Calculated density of states near the Fermi level and work function of films that contain gold

The table covers 9 films that contain gold. Each row gives density of states near the Fermi level and work function as calculated with r2SCAN, using the unnamed code. I relaxed the crystal structures beforehand with PBE, a different method from the one behind these values.

```
crystal            crystal structure                    film  DOS within 0.2 eV of the Fermi level (states/eV per atom)  work function (eV)
CuAuSn4Bi4(100)                   C2                   9.9 Å                                                       0.36                3.88
Al2Tl2CoAu(11-20)               R-3m                   6.3 Å                                                       0.65                4.17
In4AuPt(11-20)                  R-3m                   4.6 Å                                                       0.51                4.21
YAuGe(11-20)                  P6_3mc                   6.7 Å                                                       0.51                4.23
CuAuSn8(100)                    C222                  10.0 Å                                                       0.43                4.39
In3Ag2Au3Pd4(010)               Imm2                  18.9 Å                                                       0.36                4.41
CuAuSnBi(11-20)                 P3m1                   6.7 Å                                                       0.51                4.50
CoNi2AuSi4(110)                    –  9 Å, Au at the surface                                                       0.27                4.83
CoAu(110)                     P4/mmm                   5.9 Å                                                       0.66                4.91
```

CoNi2AuSi4(110) has the lowest density of states near the Fermi level, 0.27 states/eV per atom, and CoAu(110) the highest, 0.66 states/eV per atom. I see no clear relation between the work function and the density of states near the Fermi level in this table.